# Table: volume per atom, density and formation energy for crystals that contain tellurium

This table holds the volume per atom, density and formation energy for 18 crystals that contain tellurium. None of it is measured: the numbers were computed with PBE, using VASP. The mean atomic mass is not a calculated result. It follows directly from the formula.

```
crystal,volume per atom (Å³),mean atomic mass (u),density (g/cm³),formation energy (eV/atom)
Mg2ZnCdTe2Se2 (Cmm2),30.032,79.9,4.420,-0.787
GaCuBTe4 (I-4),26.574,93.5,5.842,-0.013
Ga8Te3Se2S3 (P4mm),24.390,74.7,5.084,-0.092
CaMgTeSe (R3m),26.545,67.7,4.237,-1.393
Zn4TeSeS2 (R3m),23.277,66.5,4.746,-0.645
Cu2MoSnTe6 (R3),28.304,110.7,6.497,0.013
Pt2PbTeS2 (P-4m2),25.106,131.5,8.698,-0.262
ScGeBiTe2Se2 (Pmm2),30.220,105.7,5.806,-0.550
TiSn3TeS7 (R3m),24.835,63.0,4.213,-0.502
Cd2TeSe (P4/mmm),26.291,107.8,6.812,-0.346
MgSnTeSe (P4/mmm),27.381,87.4,5.300,-0.606
GeAs2Te3S (Imm2),27.863,91.0,5.426,0.082
Zn2Pb2TeS3 (P3m1),29.039,96.1,5.496,-0.454
Fe3TeO6 (R3),11.352,39.1,5.721,-1.068
GePb4Te2Se3 (Cm),31.237,139.4,7.408,-0.412
GaTe (I4/mcm),28.625,98.7,5.723,-0.233
Zn2Hg2TeS3 (P3m1),25.683,94.5,6.108,-0.337
Ta4AlTe4Se4 (F-43m),25.736,121.3,7.827,-0.596
```

If you sort by density, you will see the mean atomic mass climb along with it for most of the crystals, though not for every one. An exception to watch for is Fe3TeO6. Its density of 5.721 g/cm³ is above the 4.420 g/cm³ of Mg2ZnCdTe2Se2, and still its mean atomic mass (39.1 u) is lower than that of Mg2ZnCdTe2Se2 (79.9 u).

Although the atoms of Mg2ZnCdTe2Se2 are heavier, it is the less dense of the two because they take up more room, with a volume per atom of 30.032 Å³ against 11.352 Å³ for Fe3TeO6. Density is the mean atomic mass divided by the volume per atom, so this fully accounts for it. Although Fe3TeO6 and GaTe are close in density (5.721 g/cm³ and 5.723 g/cm³), they are well apart in mean atomic mass (39.1 u and 98.7 u). The highest density belongs to Pt2PbTeS2, with 8.698 g/cm³, and the lowest density to TiSn3TeS7, with 4.213 g/cm³. The 3 crystals that contain lead have a mean density of 7.201 g/cm³. The others average 5.584 g/cm³. Expect PBE to give volumes slightly above the measured ones, and densities slightly below.